## Net spin moment per atom and mean nearest-neighbour distance of crystals that contain tellurium

We calculated the net spin moment per atom and mean nearest-neighbour distance of 17 crystals that contain tellurium with LDA in CP2K, and the results are listed below. The mean atomic mass is not a result of the calculations. It follows directly from the formula.

| crystal | structure | net moment per atom (μB) | mean nearest-neighbour distance (Å) | mean atomic mass (u) |
|---|---|---|---|---|
| Mn5HgTe4Se2 | P3m1 | 2.044 | 2.5904 | 95 |
| Mn4PbTe4Se | R3m | 1.950 | 2.6487 | 102 |
| MnCdTeSe | R3m | 1.250 | 2.5987 | 93 |
| FeCuTeSe | Pmm2 | 0.795 | 2.4291 | 81 |
| CrAgTeSe | R3m | 0.754 | 2.6067 | 92 |
| MnBi2Te2Se2 | R-3m | 0.714 | 2.8408 | 127 |
| MnBi2Te4 | R-3m | 0.714 | 2.9547 | 140 |
| CrSnTe3 | R-3 | 0.602 | 2.7223 | 111 |
| CrSiTe3 | R-3 | 0.600 | 2.5066 | 93 |
| CrPTe3 | C2/m | 0.549 | 2.5396 | 93 |
| CdCoTe2 | R3m | 0.481 | 2.5508 | 107 |
| Mn3TlTe3 | P6_3/m | 0.442 | 2.6198 | 107 |
| VBiTe4 | P-6m2 | 0.126 | 2.9130 | 128 |
| Cr2Te3 | R-3 | 0.022 | 2.6751 | 97 |
| MnAsTe3 | C2/m | 0.000 | 2.6105 | 103 |
| MgMn3Te4 | P-4m2 | 0.000 | 2.6640 | 87 |
| TiMoTe2S2 | P-6m2 | 0.000 | 2.5780 | 77 |

Compare Mn5HgTe4Se2 with TiMoTe2S2: the mean nearest-neighbour distance is almost equal, 2.5904 Å against 2.5780 Å, while the net spin moment per atom is 2.044 μB against 0.000 μB. We looked for a connection between the mean nearest-neighbour distance and the net spin moment per atom in these data, but there is no clear one. If we split the table, the 6 crystals that contain selenium come to a mean net spin moment per atom of 1.251 μB, against 0.321 μB for all others.

Keep in mind that these calculations say nothing about whether every crystal here can be made, and some are known only on paper.